### Table of distance to the site's neighbours and change in volume per atom for point defects in crystals that contain oxygen

The table below lists the distance to the site's neighbours and change in volume per atom of 17 point defects in crystals that contain oxygen. All values were calculated with PBE in CP2K.

```
crystal,crystal structure,defect,mean distance to neighbours (Å),change in volume (%)
AlGaO3,R32,8.33% F,2.25,4.80
YTaO4,P2_1,"La-doped, cell of 24 atoms",2.45,1.78
VBi2AsO8,I-4,"Pb-doped, cell of 24 atoms",2.51,0.34
LiNbO2,Cmcm,"25% N, −1% biaxial strain in the (11-20) plane",2.10,2.05
Ba2TiTaO6,P4/mmm,8.33% N,1.97,0.31
RhRuO4,P2_1/c,12.5% As,2.18,14.40
HfO2,Pca2_1,12.5% Zr,2.18,0.59
ScAlCu2O4,P2/m,25% Cd,2.16,3.89
SiO2,P3_221,5.56% F,2.09,6.02
Y2BiO2,I4/mmm,25% S,2.50,10.19
Ca4P2O,Fmmm,"F-doped, +1.5% biaxial strain in the (110) plane, cell of 35 atoms",2.31,0.31
ZrSO,P4/nmm,"As-doped, cell of 24 atoms",2.96,1.20
LaCuSbO,P4/nmm,25% Ge,2.42,-4.42
CsAlO2,Fd-3m,"F-doped, cell of 32 atoms",1.96,2.49
La2Ti2O7,Cmc2_1,"Sc-doped, cell of 44 atoms",2.06,1.63
Sr2TiTaO6,P4/mmm,"Na-doped, cell of 40 atoms",2.86,-0.78
MgZn4CdO6,P3m1,16.7% N,2.04,-0.01
```

The largest change in volume per atom in this set belongs to RhRuO4 with 12.5% As (14.40 %) and the smallest to LaCuSbO with 25% Ge (-4.42 %). Sorting by distance to the site's neighbours does not put the change in volume per atom values into any recognisable order.